We calculate the band gaps of 12 crystals that contain indium with PBEsol in SIESTA, and the following table reports the results. We take the crystal structures from relaxations carried out beforehand with LDA. The column of mean atomic masses follows from the formulas and owes nothing to the calculations.

| crystal | structure | mean atomic mass (u) | band gap (eV) |
|---|---|---|---|
| Al3InN4 | Pm-3m | 31 | 2.1 |
| InBN2 | P3m1 | 38 | 0.5 |
| InAlN2 | P3m1 | 42 | 0.9 |
| Ti2InN | P6_3/mmc | 56 | 0.0 |
| AlIn5N6 | P31m | 57 | 0.4 |
| GaIn5N6 | P31m | 61 | 0.2 |
| In2S3 | I4_1/amd | 65 | 1.0 |
| ScInSe2 | I4/mcm | 79 | 0.3 |
| GaInSbAs | P3m1 | 95 | 0.0 |
| InSb | Pmmn | 118 | 0.0 |
| InTlSe2 | I4/mcm | 119 | 0.0 |
| InPt5Si | P4/mmm | 160 | 0.0 |

The table shows a general tendency for the band gap to drop as the mean atomic mass grows. Compare ScInSe2 with Ti2InN. The mean atomic mass of ScInSe2 is higher (79 u against 56 u), while its band gap is larger (0.3 eV against 0.0 eV). The 3 crystals that contain aluminium have a mean band gap of 1.1 eV, the others one of 0.2 eV.